Listed below are the distance to the site's neighbours, maximum gap near the Fermi level and change in volume per atom of 9 point defects in crystals that contain thallium. All values are calculated, with r2SCAN as the method and the unnamed code as the program.

```
crystal    crystal structure                                                              defect  mean distance to neighbours (Å)  max. gap near the Fermi level (eV)  change in volume (%)
TlS                   I4/mcm                                          Zn-doped, cell of 32 atoms                             3.29                                 0.6                -2.295
NbTl3S4                I-43m                                                            16.7% Hg                             2.95                                 1.3                -2.924
TlAgTe                  Pnma                                          Bi-doped, cell of 24 atoms                             2.91                                 0.6                -0.055
LuTlSe2                 R-3m                                                             12.5% P                             2.77                                 1.0                -2.239
ScTlS2              P6_3/mmc  Cd-doped, +1% biaxial strain in the (0001) plane, cell of 32 atoms                             2.68                                 1.2                -0.666
Tl3AsSe3                 R3m                                          Ge-doped, cell of 28 atoms                             2.56                                 0.9                -1.402
Tl3SbS3                  R3m                                           P-doped, cell of 28 atoms                             2.50                                 1.0                -0.234
GaTlTeSe                Ama2                                          As-doped, cell of 32 atoms                             2.47                                 0.7                -1.365
LiInTl2F6              Fm-3m                                          Ge-doped, cell of 40 atoms                             1.81                                 4.4                 0.200
```

On the whole, distance to the site's neighbours and change in volume per atom move in opposite directions across the table, although individual crystals depart from this. Bi-doped TlAgTe and Ge-doped Tl3AsSe3 form an exception: the larger distance to the site's neighbours belongs to Bi-doped TlAgTe (2.91 Å, compared with 2.56 Å), whereas its change in volume per atom (-0.055 %) is larger than that of Ge-doped Tl3AsSe3 (-1.402 %).